Crystals that contain vanadium: density, volume per atom and maximum atomic spin moment

I calculated the density, volume per atom and maximum atomic spin moment of 7 crystals that contain vanadium with PBEsol in the unnamed code, and the table below lists the results. The mean atomic mass is determined by the formula and is not a computed result.

```
crystal,structure,density (g/cm³),volume per atom (Å³),max. spin moment of an atom (μB),mean atomic mass (u)
VCo2SiGe,Cmcm,7.1,12.60,0.4,53.9
V3Cu,Pm-3n,7.2,12.56,0.2,54.1
V2WO6,P4_2/mnm,6.9,10.24,1.3,42.4
VCrCN,P4/mmm,6.4,8.39,1.0,32.2
LiVF3,P6_3/mmc,2.4,16.16,2.2,23.0
Hf2NbVN4,C2/m,11.0,10.51,0.4,69.6
VPb2AsO6,P4/mmm,8.9,11.82,0.8,63.6
```

On the whole, the maximum atomic spin moment is smaller where the mean atomic mass is higher. Compare Hf2NbVN4 with V3Cu: the first has the higher mean atomic mass (69.6 u against 54.1 u) and still the larger maximum atomic spin moment (0.4 μB against 0.2 μB). The largest maximum atomic spin moment here belongs to LiVF3, at 2.2 μB. At the other end is V3Cu, with 0.2 μB.